This table collects 12 crystals that contain carbon together with their basal-plane Drude plasma energy, c-axis product of resistivity and mean free path and volume per atom. The values come from calculations with r2SCAN, run in the unnamed plane-wave code.

```
crystal   structure  basal-plane Drude plasma energy (eV)  c-axis product of resistivity and mean free path (×10⁻¹⁶ Ω m²)  volume per atom (Å³)
HfNb2CN2     I4/mmm                                   8.4                                                           13.88                 11.27
WSiC           I4mm                                   6.7                                                           11.13                 12.61
NbWC         P4/nmm                                   6.5                                                            7.59                 13.10
Ti2VCN2        I4mm                                   6.3                                                           20.31                  9.38
Hf2TiC2N       P3m1                                   5.4                                                           22.22                 11.49
VWC2            R3m                                   5.0                                                            9.37                 12.06
VWC2          P-4m2                                   4.9                                                            9.47                 12.09
Nb2AlC         R-3m                                   4.7                                                           13.15                 14.82
Zr2VCN2        P3m1                                   4.5                                                           21.85                 11.18
V2GeC           R3m                                   4.3                                                           16.06                 11.69
TaSiC2         P3m1                                   3.8                                                           14.98                 12.25
MoSi2C3        P3m1                                   2.9                                                          122.61                 11.18
```

The c-axis product of resistivity and mean free path and the volume per atom tend to move in opposite directions: where the c-axis product of resistivity and mean free path is larger, the volume per atom is mostly smaller. The trend is not followed by Nb2AlC and VWC2 (R3m). The c-axis product of resistivity and mean free path of Nb2AlC is larger (13.15 ×10⁻¹⁶ Ω m², against 9.37 ×10⁻¹⁶ Ω m² for VWC2 (R3m)), while the volume per atom of Nb2AlC, at 14.82 Å³, is larger than the 12.06 Å³ of VWC2 (R3m). We can split the table into two groups: 3 crystals that contain silicon, with a mean c-axis product of resistivity and mean free path of 49.57 ×10⁻¹⁶ Ω m², and the rest, with a mean of 14.88 ×10⁻¹⁶ Ω m². Of all the crystals in the table, MoSi2C3 has the largest c-axis product of resistivity and mean free path, 122.61 ×10⁻¹⁶ Ω m², and NbWC has the smallest, 7.59 ×10⁻¹⁶ Ω m².